The following table lists 12 crystals that contain tellurium together with their formation energies, values that were obtained from PBEsol calculations carried out in GPAW. The column of mean atomic masses stands apart from the rest, as these values follow from the formula rather than from the calculations.

```
crystal	structure	mean atomic mass (u)	formation energy (eV/atom)
Hg4TeSeS2	Pmmm	134.13	-0.07
Ga2Sb2Te4SeS	Imm2	100.44	-0.11
AgInTe2	R-3m	119.47	-0.17
InAuTeS	I2_12_12_1	117.86	-0.21
InTe	C2/m	121.21	-0.27
SnPb2TeS2	Imm2	120.80	-0.41
MgZn2HgTe4	I-42m	108.26	-0.43
Zn4Cd4Te5S3	P3m1	90.33	-0.44
MgTe	rock salt	75.95	-0.82
Y4PTe3	Pm-3m	96.17	-1.41
TiPbTeO2	Pmm2	82.93	-1.49
Sc2TeO2	I4/mmm	49.90	-2.83
```

There is a general tendency for the formation energy to increase along with the mean atomic mass: a higher mean atomic mass usually goes together with a higher formation energy. The comparison between SnPb2TeS2 and Ga2Sb2Te4SeS does not fit this picture. The mean atomic mass of SnPb2TeS2 is 120.80 u, higher than the 100.44 u of Ga2Sb2Te4SeS, but the formation energy of SnPb2TeS2 is lower, at −0.41 eV/atom compared with −0.11 eV/atom. Of all the crystals listed, Hg4TeSeS2 shows the highest formation energy (−0.07 eV/atom), while the lowest formation energy belongs to Sc2TeO2 (−2.83 eV/atom).